**Survey of films that contain tin with respect to band gap and ionisation energy**

For 8 films that contain tin, the band gap and ionisation energy were calculated with PBEsol using PySCF 2.15.1. The results are collected in the following table. The crystal structures used in these calculations had previously been relaxed with PBE.

```
crystal	crystal structure	film	band gap (eV)	ionisation energy (eV)
SnPb2TeS2(11-20)	P3m1	8.7 Å	0.89	4.3
TiSnS4(110)	Imma	10.2 Å	0.79	6.2
BaAg2SnSe4(001)	I222	8.6 Å	0.87	5.2
Sn2Pb3Se3S2(11-20)	R-3m	8.6 Å	0.98	4.7
GeSn2Te2Se(11-20)	P3m1	8.7 Å	0.70	4.7
Si3Sn(11-20)	R3m	6.1 Å, H-capped	1.41	4.7
SiSn(10-10)	wurtzite	11.1 Å, H-capped	0.75	4.3
SnS(010)	Pnma	8.1 Å	0.98	5.2
```

The ionisation energy and the band gap do not appear to be related in any systematic way here. The band gap ranges from 0.70 eV for GeSn2Te2Se(11-20) to 1.41 eV for Si3Sn(11-20).